**Point defects in crystals that contain platinum, defect formation energy, outward shift of the neighbours and maximum shift of a host atom**

The table gives defect formation energy, outward shift of the neighbours and maximum shift of a host atom for 12 point defects in crystals that contain platinum, calculated with PBE+D3(BJ) in VASP 6.6.1.

| crystal | crystal structure | defect | defect formation energy (eV) | mean outward shift of neighbours (Å) | max. shift of a host atom (Å) |
|---|---|---|---|---|---|
| Ti2Pt3Se10 | P-3m1 | Pt-on-Ti antisite, cell of 45 atoms | 2.8 | 0.0 | 0.0 |
| PtS2 | CdI2 type | S-on-Pt antisite, cell of 27 atoms | 0.7 | 0.1 | 0.1 |
| HfPtSnSe6 | P3m1 | Sn-on-Se antisite (site 5 of 6), cell of 36 atoms | 1.0 | 0.0 | 0.1 |
| PtSnSe2S2 | P3m1 | Sn-on-Pt antisite, cell of 24 atoms | -0.4 | 0.2 | 0.2 |
| PtSnS4 | P2/m | S vacancy (next to 2 Pt and 1 Sn), cell of 23 atoms | 2.1 | 0.1 | 0.2 |
| Pt3Te2Se4 | P-3m1 | Pt vacancy (next to 3 Se and 3 Te), cell of 35 atoms | 2.0 | 0.0 | 0.2 |
| TiPt2Se6 | P-3m1 | Pt-on-Ti antisite, cell of 36 atoms | 2.7 | 0.0 | 0.2 |
| PtTe2 | CdI2 type | Te-on-Pt antisite, cell of 27 atoms | 0.8 | 0.2 | 0.2 |
| Pt3TeSe5 | Cm | Te-on-Pt antisite (next to 5 Se and 1 Te), cell of 27 atoms | 1.6 | 0.2 | 0.3 |
| PtSe2 | CdI2 type | Pt vacancy, +1.5% biaxial strain in the (0001) plane, cell of 26 atoms | 2.2 | 0.1 | 0.3 |
| PtSnSe3S | P3m1 | Pt vacancy, cell of 23 atoms | 3.2 | -0.2 | 0.4 |
| Pt2Sn2SeS7 | P3m1 | Sn vacancy (next to 6 S), cell of 35 atoms | 5.4 | -0.1 | 0.6 |

Where the outward shift of the neighbours is larger, the defect formation energy is mostly lower. The Pt vacancy in PtSe2 and the Sn-on-Se antisite in HfPtSnSe6 go against this tendency. The outward shift of the neighbours of the Pt vacancy in PtSe2 is 0.1 Å and that of the Sn-on-Se antisite in HfPtSnSe6 is 0.0 Å, but the defect formation energy of the Pt vacancy in PtSe2, 2.2 eV, is higher than that of the Sn-on-Se antisite in HfPtSnSe6, 1.0 eV. The highest defect formation energy is that of the Sn vacancy in Pt2Sn2SeS7, at 5.4 eV, and the lowest is that of the Sn-on-Pt antisite in PtSnSe2S2, at -0.4 eV. The defects carry no charge, and their energies assume exchange of atoms with the pure elements.